The table lists the maximum instantaneous d-shell moment, quasiparticle mass enhancement and maximum lasting d-shell moment of 12 crystals of two elements, calculated with PBEsol+DMFT in w2dynamics. All crystal structures had previously been relaxed using r2SCAN. The DMFT results are for the paramagnetic state at 600 K. The mean atomic mass is given by the composition and needs no calculation.

```
crystal   structure  max. instantaneous moment of a d shell (μB)  mean atomic mass (u)  mass enhancement  max. lasting moment of a d shell (μB)
AgPd           R-3m                                         0.61                107.15             1.046                                   0.03
AuPd2      fluorite                                         0.69                136.60             1.170                                   0.11
Ba3Co          Cmmm                                         1.25                117.73             1.716                                   0.58
Pt3Rh    Cu3Au type                                         1.30                172.04             1.107                                   0.26
CoSi           Pnma                                         1.34                 43.51             1.434                                   0.19
Ti2Cu        I4/mmm                                         1.67                 53.09             1.126                                   0.10
Co7Pt         Fm-3m                                         1.72                 75.95             2.645                                   1.08
VW            Fd-3m                                         1.85                117.39             1.201                                   0.22
VS           I4_1md                                         1.91                 41.50             1.381                                   0.33
Cr3Ge      P6_3/mmc                                         1.96                 57.15             1.366                                   0.32
Cr3Sn      P6_3/mmc                                         1.97                 68.67             1.377                                   0.35
VSe         WC type                                         2.05                 64.96             1.553                                   0.56
```

In general, the quasiparticle mass enhancement is larger where the maximum lasting d-shell moment is larger. The tendency does not hold for Cr3Ge and CoSi. Although Cr3Ge has a larger maximum lasting d-shell moment, 0.32 μB against 0.19 μB, its quasiparticle mass enhancement of 1.366 is smaller than the 1.434 of CoSi. A similar exception appears for Pt3Rh relative to AuPd2. Its maximum lasting d-shell moment is larger (0.26 μB against 0.11 μB), while its quasiparticle mass enhancement is smaller (1.107 against 1.170).